### Density and basal-plane phonon-limited resistivity at 300 K across crystals of space group R-3m that contain silver

7 crystals of space group R-3m that contain silver listed. Their density and basal-plane phonon-limited resistivity at 300 K were calculated with PBEsol, run in the unnamed code.

| crystal | density (g/cm³) | basal-plane phonon-limited resistivity at 300 K (μΩ cm) |
|---|---|---|
| CdAg2 | 10.305 | 4.0 |
| Ag5Pt3 | 14.740 | 5.4 |
| Ag2Au | 13.644 | 2.2 |
| InAg2 | 9.772 | 6.1 |
| AlAg | 6.909 | 6.7 |
| CuAgSn | 8.546 | 7.1 |
| AgPt | 16.109 | 3.7 |

Where the basal-plane phonon-limited resistivity at 300 K is higher, the density is mostly lower. One case that does not fit: Ag5Pt3 against CdAg2. The basal-plane phonon-limited resistivity at 300 K of Ag5Pt3 is higher (5.4 μΩ cm against 4.0 μΩ cm). Its density is higher (14.740 g/cm³ against 10.305 g/cm³). For density, AgPt is at the top with 16.109 g/cm³ and AlAg at the bottom with 6.909 g/cm³.